Here are net spin moments per atom for 10 crystals of space group P2_1 that contain oxygen. None of these are measured. They were calculated with r2SCAN in VASP. Before these calculations, the structures had been relaxed with PBE+U. Unlike the other columns, the mean atomic mass is not computed. The formula gives it.

| crystal | net moment per atom (μB) | mean atomic mass (u) |
|---|---|---|
| Cd2CoGeO5 | 0.336 | 48.5 |
| CsCoPO4 | 0.000 | 41.0 |
| LiV2BiO7 | 0.000 | 39.1 |
| CoAgAs2O7 | 0.311 | 39.0 |
| Sr2Al3CoO8 | 0.285 | 31.7 |
| CoAgP2O7 | 0.000 | 31.0 |
| SrNi2S3O9 | 0.000 | 29.7 |
| Ca3TiFe2O8 | 0.000 | 29.1 |
| Ca2V2CrO9 | 0.143 | 27.0 |
| LiV2P2O8 | 0.385 | 23.0 |

Net spin moment per atom does not tell us much about mean atomic mass here. There is no clear pattern.